The mean nearest-neighbour distance, band gap and effective electron mass of crystals of space group P4mm that contain oxygen

Here are the mean nearest-neighbour distance, band gap and effective electron mass I calculated for 8 crystals of space group P4mm that contain oxygen, using PBE as implemented in VASP 6.6.1.

<table>
<tr><th>crystal</th><th>mean nearest-neighbour distance (Å)</th><th>band gap (eV)</th><th>electron mass (mₑ)</th></tr>
<tr><td>KLaTaBiO6</td><td>2.185</td><td>1.7</td><td>0.376</td></tr>
<tr><td>BaCaHf2O6</td><td>2.177</td><td>3.4</td><td>0.564</td></tr>
<tr><td>KScTaBiO6</td><td>2.154</td><td>1.7</td><td>0.558</td></tr>
<tr><td>CaZrO3</td><td>2.100</td><td>3.5</td><td>0.690</td></tr>
<tr><td>NaPb2BiO6</td><td>2.168</td><td>0.3</td><td>0.296</td></tr>
<tr><td>Mg2TiSnO6</td><td>1.934</td><td>2.5</td><td>0.581</td></tr>
<tr><td>BaZrSnPbO6</td><td>2.215</td><td>2.1</td><td>0.436</td></tr>
<tr><td>KYTaBiO6</td><td>2.166</td><td>1.8</td><td>0.468</td></tr>
</table>

Of all the crystals in the table, CaZrO3 has the largest band gap, at 3.5 eV, while NaPb2BiO6 has the smallest, at 0.3 eV. The effective electron mass follows the band gap fairly well, in the sense that crystals whose band gap is larger mostly have a larger effective electron mass too. BaZrSnPbO6 and KScTaBiO6 go against the trend. With a band gap of 2.1 eV, BaZrSnPbO6 lies above KScTaBiO6 at 1.7 eV, while its effective electron mass is smaller, at 0.436 mₑ against 0.558 mₑ. The series KScTaBiO6 1.7 eV, KYTaBiO6 1.8 eV, KLaTaBiO6 1.7 eV, in which a single element is replaced by the next one down its group, shows the band gap going up at some steps and down at others. If you separate out the 4 crystals that contain bismuth, their mean band gap is 1.4 eV, against 2.9 eV for the remaining ones. Keep in mind that PBE usually gives band gaps smaller than those measured.